Collected below are the gap between filled and empty levels and distance to the site's neighbours of 10 silicon-doped crystals that contain oxygen, obtained from PBE calculations carried out with VASP.

| crystal | crystal structure | defect | gap between filled and empty levels (eV) | mean distance to neighbours (Å) |
|---|---|---|---|---|
| NiN2O6 | Pa-3 | Si-doped, cell of 36 atoms | 0.10 | 1.573 |
| NaMgBO3 | C2/c | Si-doped, cell of 36 atoms | 1.12 | 1.628 |
| ZrHf2TiO8 | I-4 | Si-doped, cell of 48 atoms | 3.34 | 1.689 |
| ZnGeO3 | R-3 | Si-doped, cell of 40 atoms | 2.25 | 1.825 |
| Li2Al3AgO6 | C2/m | Si-doped, cell of 36 atoms | 0.00 | 1.831 |
| AlGa2InO6 | R3 | Si-doped, cell of 40 atoms | 0.00 | 1.842 |
| AlAuO2 | P6_3/mmc | Si-doped, cell of 32 atoms | 0.00 | 1.843 |
| AlGaO3 | R32 | Si-doped, cell of 40 atoms | 0.00 | 1.849 |
| ZrO2 | P2_1/c | Si-doped, cell of 24 atoms | 3.87 | 2.071 |
| KMg3ZnAsO3 | Amm2 | Si-doped, cell of 36 atoms | 0.13 | 2.816 |

Consider Si-doped ZnGeO3 and Si-doped AlGaO3. Their distance to the site's neighbours is practically the same, 1.825 Å against 1.849 Å, but their gap between filled and empty levels is not, at 2.25 eV against 0.00 eV. No clear relation between distance to the site's neighbours and gap between filled and empty levels emerges from this table.